Each row gives the calculated minimum direct gap and electron affinity of one of 8 films with (11-20) faces (r2SCAN, VASP 6.6.1).

```
crystal	crystal structure	film	minimum direct gap (eV)	electron affinity (eV)
GaInSb2(11-20)	R3m	6.8 Å	0.7	4.514
MgZnO2(11-20)	R-3m	7.5 Å	1.3	3.678
NaBiO3(11-20)	R-3	11.2 Å	1.3	5.918
NaBeAs(11-20)	P6_3/mmc	9.6 Å	2.0	2.822
InP(11-20)	wurtzite	4.2 Å	2.3	3.498
ZnCd2TeSe2(11-20)	P3m1	4.4 Å	2.4	3.484
AlP(11-20)	wurtzite	3.9 Å	2.8	3.632
NaBiS2(11-20)	R-3m	4.1 Å	2.9	2.422
```

The electron affinity mostly falls as the minimum direct gap rises: a larger minimum direct gap tends to come with a smaller electron affinity. Compare AlP(11-20) and NaBeAs(11-20): the minimum direct gap is 2.8 eV against 2.0 eV, so larger for AlP(11-20), but the electron affinity of AlP(11-20), 3.632 eV, is larger than the 2.822 eV of NaBeAs(11-20). The minimum direct gap ranges from 0.7 eV for GaInSb2(11-20) to 2.9 eV for NaBiS2(11-20).